**Films that contain oxygen: band gap and electron affinity**

We calculated the band gap and electron affinity of 15 films that contain oxygen with HSE06@PBE, using GPAW, and collected the results in the table. The structures themselves were relaxed with r2SCAN, not with the method used for the values.

| crystal | crystal structure | film | band gap (eV) | electron affinity (eV) |
|---|---|---|---|---|
| AgReO4(001) | I4_1/a | 8.5 Å | 3.719 | 4.8 |
| BiPO4(001) | Cmcm | 7.2 Å | 5.535 | 2.6 |
| BaO(001) | rock salt | 11.0 Å | 3.306 | 0.9 |
| CsReO4(001) | I4_1/amd | 14.7 Å | 5.860 | 2.6 |
| MgO(001) | rock salt | 8.4 Å | 5.155 | 1.3 |
| ZrSeO(100) | P4/nmm | 5.5 Å | 1.818 | 3.5 |
| YOF(100) | P4/nmm | 7.6 Å | 5.463 | 1.1 |
| CsO(010) | Immm | 6.4 Å | 2.571 | 1.0 |
| TaNbO5(010) | P2_1/m | 3.8 Å | 4.702 | 3.2 |
| LiNbO3(11-20) | R3c | 7.7 Å | 4.812 | 3.5 |
| NaHO(010) | P2_1/m | 11.8 Å | 4.268 | 1.3 |
| SiGeO4(001) | P2/c | 4.7 Å | 5.865 | 3.2 |
| NaNO2(100) | Imm2 | 5.3 Å | 4.251 | 2.3 |
| Bi2SeO2(101) | I4/mmm | 7.4 Å | 2.602 | 2.7 |
| YNbO4(010) | Imm2 | 6.6 Å | 5.568 | 2.3 |

The largest electron affinity in the table belongs to AgReO4(001) (4.8 eV), the smallest to BaO(001) (0.9 eV). In this table, electron affinity and band gap show no clear relation.